The table lists defect formation energy and outward shift of the neighbours for 12 point defects in crystals that contain iridium. All values were calculated with SevenNet-l3i5 in SevenNet 0.13.0.

```
crystal	crystal structure	defect	defect formation energy (eV)	mean outward shift of neighbours (Å)
Ir	fcc	Ir vacancy, cell of 26 atoms	1.07	-0.04
ZrTaIr2Si2	Pmn2_1	Ir-on-Zr antisite, cell of 24 atoms	2.06	-0.05
Ir6Ru	C2/m	Ir vacancy (next to 11 Ir and 1 Ru), cell of 27 atoms	1.16	-0.04
IrRuO4	P-42_1m	Ru-on-Ir antisite, cell of 24 atoms	-0.55	-0.02
IrRu	WC type	Ru-on-Ir antisite, cell of 36 atoms	0.01	0.00
Nb3Ir	Pm-3n	Ir vacancy, cell of 31 atoms	2.17	-0.03
Ni5Pt2IrSi8	Pm	Pt vacancy (next to 1 Ir, 2 Ni, 1 Pt and 6 Si), cell of 31 atoms	1.89	-0.08
Sc4Ir7Si6	Im-3m	Si vacancy, cell of 33 atoms	2.58	0.10
Ti3IrSi4	Pmc2_1	Ti vacancy (site 3 of 3), cell of 31 atoms	2.29	-0.20
TiIrO4	P-42_1m	Ir vacancy, cell of 23 atoms	2.95	0.11
LiBeCuIr	F-43m	Li-on-Be antisite, cell of 32 atoms	1.21	0.11
LuIr	CsCl type	Lu vacancy, cell of 31 atoms	1.90	0.09
```

Knowing the outward shift of the neighbours of a crystal here says little about its defect formation energy. Each defect is neutral. Its energy counts atoms as exchanged with the pure elements.